For 9 crystals of 5 elements, we calculated the band gap, formation energy and effective electron mass with PBEsol, using CP2K 2026.2, and the results are collected in the table below.

```
crystal                band gap (eV)  formation energy (eV/atom)  electron mass (mₑ)
Rb2BaMgP2O8 (P-3m1)              4.9                      -2.556                0.40
SrCa3Hf2Sn2O12 (P-4)             4.1                      -2.834                0.40
LaY3Ta2Nb2O16 (C2)               3.6                      -3.298                3.16
BaSrHfTiO6 (P4_2/mmc)            2.3                      -3.372                0.59
MgAlGa3CdO8 (R3m)                2.3                      -2.090                0.25
HfSi2Ge2SnN8 (P1)                1.6                      -0.542                0.32
Zn2Cd2Te2SeS (Amm2)              0.4                      -0.470                0.07
ZnCd3Te2SeS (Pm)                 0.4                      -0.457                0.05
Cd2Pb2TeSe2S (Pc)                0.3                      -0.454                0.19
```

The effective electron mass ranges from 0.05 mₑ for ZnCd3Te2SeS up to 3.16 mₑ for LaY3Ta2Nb2O16. There is a broad tendency for the effective electron mass to be smaller in crystals whose formation energy is higher. The trend does not hold for LaY3Ta2Nb2O16 and BaSrHfTiO6. Although the formation energy of LaY3Ta2Nb2O16, -3.298 eV/atom, is higher than that of BaSrHfTiO6, -3.372 eV/atom, its effective electron mass is larger, at 3.16 mₑ against 0.59 mₑ. For the 4 crystals that contain cadmium, the mean effective electron mass comes to 0.14 mₑ, against 0.97 mₑ for all others.

Measured band gaps are usually larger than those obtained with PBEsol.